### Density and mean nearest-neighbour distance of crystals that contain oxygen

The table lists the density and mean nearest-neighbour distance of 11 crystals that contain oxygen, which we calculate with PET-OMAD-S in UPET.

| crystal | structure | density (g/cm³) | mean nearest-neighbour distance (Å) |
|---|---|---|---|
| Ba3SrCa2Mo2O12 | P-4m2 | 5.567 | 2.15 |
| Sr2SnO4 | I4/mmm | 5.767 | 2.14 |
| TaNbO5 | Pmc2_1 | 4.803 | 1.85 |
| KBe2BO3F2 | R32 | 2.377 | 1.60 |
| SiGeO4 | P6_3 | 2.739 | 1.64 |
| WMoO6 | Imma | 5.593 | 1.82 |
| Hf3TiO8 | P-43m | 9.345 | 1.98 |
| Sr2CaMoO6 | Fm-3m | 4.879 | 2.14 |
| LiScAs2O7 | C2 | 3.747 | 1.77 |
| YTaGe2O6 | Fm-3m | 6.068 | 2.17 |
| Ba2SiO4 | Pnma | 5.536 | 1.93 |

Of all crystals listed, Hf3TiO8 shows the highest density, at 9.345 g/cm³, while KBe2BO3F2 shows the lowest, at 2.377 g/cm³. The mean nearest-neighbour distance and the density follow a common tendency, with a larger mean nearest-neighbour distance generally going with a higher density. Compared with Hf3TiO8, Ba3SrCa2Mo2O12 has a larger mean nearest-neighbour distance (2.15 Å against 1.98 Å) but a lower density (5.567 g/cm³ against 9.345 g/cm³), contrary to the trend.